The following table gives the calculated band gap, bulk modulus and lattice parameter c for each of 7 crystals of space group I-4 that contain selenium. All values were obtained with PBE in CP2K 2026.2.

| crystal | band gap (eV) | bulk modulus (GPa) | c (Å) |
|---|---|---|---|
| ZnIn2Se4 | 0.9 | 30 | 11.79 |
| Ca2WSeO8 | 3.4 | 74 | 11.74 |
| GaInCdSe4 | 1.1 | 29 | 11.59 |
| Li2AlInSe4 | 2.1 | 34 | 11.40 |
| ZnGa2Se4 | 1.3 | 38 | 11.10 |
| ZnAl2Se4 | 2.1 | 40 | 10.99 |
| ZnHgSiSe4 | 1.2 | 32 | 10.50 |

- On the whole, crystals with a larger band gap also have a higher bulk modulus.
- The tendency does not hold in every case. Compare GaInCdSe4 and ZnIn2Se4: the former has the larger band gap (1.1 eV against 0.9 eV), but its bulk modulus is lower (29 GPa against 30 GPa).
- Of the crystals in the table, Ca2WSeO8 has the highest bulk modulus, at 74 GPa, and GaInCdSe4 the lowest, at 29 GPa.
- The 3 crystals that contain indium have a mean bulk modulus of 31 GPa, the others one of 46 GPa.
- The series ZnAl2Se4 40 GPa, ZnGa2Se4 38 GPa, ZnIn2Se4 30 GPa differs only in one element, taken from successive rows of the same group. Along it, the bulk modulus decreases throughout.